Work function, surface energy and net spin moment per atom of selected films that contain gadolinium

Using PBEsol within VASP, we calculated the work function, surface energy and net spin moment per atom of 18 films that contain gadolinium. The results are collected in the table.

```
crystal        crystal structure    film  work function (eV)  surface energy (J/m²)  net moment per atom (μB)
GdB12(001)                 Fm-3m   7.5 Å               5.208                  3.942                       0.5
GdAg(110)              CsCl type   7.7 Å               3.206                  1.030                       3.6
GdNiSi(100)               P4/nmm   4.0 Å               3.273                  1.506                       2.4
GdPt3(111)            Cu3Au type  11.8 Å               4.315                  1.747                       1.8
GdCd(110)              CsCl type   5.3 Å               3.418                  1.014                       3.8
GdN(001)               rock salt   9.8 Å               2.739                  0.994                       3.5
GdS(110)               rock salt   3.9 Å               2.897                  1.234                       3.7
GdMgGa(10-10)              P-62m   6.3 Å               3.080                  1.323                       2.5
GdFe2Ge2(100)             I4/mmm   4.0 Å               4.215                  1.729                       1.9
GdAl3Cu(100)                I4mm   4.1 Å               4.227                  1.461                       1.4
GdPd3(111)            Cu3Au type   7.1 Å               4.118                  1.523                       1.8
LiGd(110)              CsCl type   5.2 Å               3.147                  0.715                       3.8
GdY2N3(11-20)              P-3m1   5.2 Å               2.700                  2.573                       1.2
GdYGe2(010)                 Amm2   4.3 Å               3.754                  1.790                       2.0
GdYN2(110)                P4/mmm   9.8 Å               2.900                  1.052                       1.7
GdZnSi(11-20)              P-6m2   8.2 Å               4.006                  1.626                       2.4
Gd2BiO2(101)              I4/mmm   3.7 Å               3.439                  0.875                       2.8
GdZn(110)              CsCl type   5.0 Å               3.307                  1.119                       3.8
```

The surface energy ranges from 0.715 J/m² for LiGd(110) to 3.942 J/m² for GdB12(001). A higher surface energy is, for the most part, accompanied by a smaller net spin moment per atom. One departure from the trend concerns GdZnSi(11-20) and GdYN2(110): the surface energy of GdZnSi(11-20) is higher (1.626 J/m² versus 1.052 J/m²), yet its net spin moment per atom (2.4 μB) is larger than that of GdYN2(110) (1.7 μB). Another deviation is found for GdYGe2(010) relative to GdAl3Cu(100). Despite a higher surface energy (1.790 J/m² versus 1.461 J/m²), GdYGe2(010) has a net spin moment per atom of 2.0 μB, which is larger than the 1.4 μB obtained for GdAl3Cu(100).